Calculations with PBEsol in GPAW 26.7.0 gave the defect formation energy, density of states near the Fermi level and outward shift of the neighbours shown here. The set covers 12 point defects in crystals that contain molybdenum.

```json
[
  {"crystal": "RhMo", "crystal structure": "R-3m", "defect": "Rh-on-Mo antisite, −1% biaxial strain in the (0001) plane, cell of 32 atoms", "defect formation energy (eV)": -0.4, "DOS within 0.4 eV of the Fermi level (states/eV per atom)": 1.0, "mean outward shift of neighbours (Å)": -0.01},
  {"crystal": "TaWMo", "crystal structure": "I4mm", "defect": "Mo-on-W antisite, cell of 27 atoms", "defect formation energy (eV)": -0.1, "DOS within 0.4 eV of the Fermi level (states/eV per atom)": 0.4, "mean outward shift of neighbours (Å)": 0.00},
  {"crystal": "MoSi3C4", "crystal structure": "P3m1", "defect": "C vacancy (site 3 of 4), cell of 31 atoms", "defect formation energy (eV)": 1.4, "DOS within 0.4 eV of the Fermi level (states/eV per atom)": 0.4, "mean outward shift of neighbours (Å)": -0.13},
  {"crystal": "GaMo2C", "crystal structure": "P6_3/mmc", "defect": "Mo vacancy, cell of 31 atoms", "defect formation energy (eV)": 1.4, "DOS within 0.4 eV of the Fermi level (states/eV per atom)": 0.5, "mean outward shift of neighbours (Å)": -0.10},
  {"crystal": "Mo3Ge", "crystal structure": "Pm-3n", "defect": "Mo vacancy, cell of 31 atoms", "defect formation energy (eV)": 1.7, "DOS within 0.4 eV of the Fermi level (states/eV per atom)": 0.5, "mean outward shift of neighbours (Å)": -0.04},
  {"crystal": "YMo4N5", "crystal structure": "P4/mmm", "defect": "Mo vacancy, cell of 29 atoms", "defect formation energy (eV)": 1.8, "DOS within 0.4 eV of the Fermi level (states/eV per atom)": 0.5, "mean outward shift of neighbours (Å)": 0.09},
  {"crystal": "NbMoGe4", "crystal structure": "Pmc2_1", "defect": "Mo vacancy, cell of 23 atoms", "defect formation energy (eV)": 2.5, "DOS within 0.4 eV of the Fermi level (states/eV per atom)": 0.4, "mean outward shift of neighbours (Å)": -0.02},
  {"crystal": "MoSi4C5", "crystal structure": "P3m1", "defect": "Mo vacancy, cell of 39 atoms", "defect formation energy (eV)": 2.9, "DOS within 0.4 eV of the Fermi level (states/eV per atom)": 0.2, "mean outward shift of neighbours (Å)": 0.13},
  {"crystal": "W2MoSi6", "crystal structure": "Fmmm", "defect": "Si vacancy (next to 3 Mo, 5 Si and 2 W), cell of 26 atoms", "defect formation energy (eV)": 3.0, "DOS within 0.4 eV of the Fermi level (states/eV per atom)": 0.3, "mean outward shift of neighbours (Å)": -0.01},
  {"crystal": "WMoSi4", "crystal structure": "P4/mmm", "defect": "Si vacancy (next to 1 Mo, 5 Si and 4 W), cell of 23 atoms", "defect formation energy (eV)": 3.1, "DOS within 0.4 eV of the Fermi level (states/eV per atom)": 0.3, "mean outward shift of neighbours (Å)": -0.03},
  {"crystal": "W2Mo3", "crystal structure": "C2/m", "defect": "Mo vacancy (site 2 of 2), cell of 24 atoms", "defect formation energy (eV)": 3.2, "DOS within 0.4 eV of the Fermi level (states/eV per atom)": 0.6, "mean outward shift of neighbours (Å)": -0.02},
  {"crystal": "MoSi2C3", "crystal structure": "P3m1", "defect": "C-on-Si antisite (site 1 of 4), cell of 48 atoms", "defect formation energy (eV)": 3.8, "DOS within 0.4 eV of the Fermi level (states/eV per atom)": 0.3, "mean outward shift of neighbours (Å)": -0.20}
]
```

The outward shift of the neighbours is largest for the Mo vacancy in MoSi4C5 and smallest for the C-on-Si antisite in MoSi2C3. The two values are 0.13 Å and −0.20 Å. Plotted against the outward shift of the neighbours, the defect formation energy shows no clear pattern.

All defects are taken as neutral. Defect energies refer to exchange of atoms with the pure elements.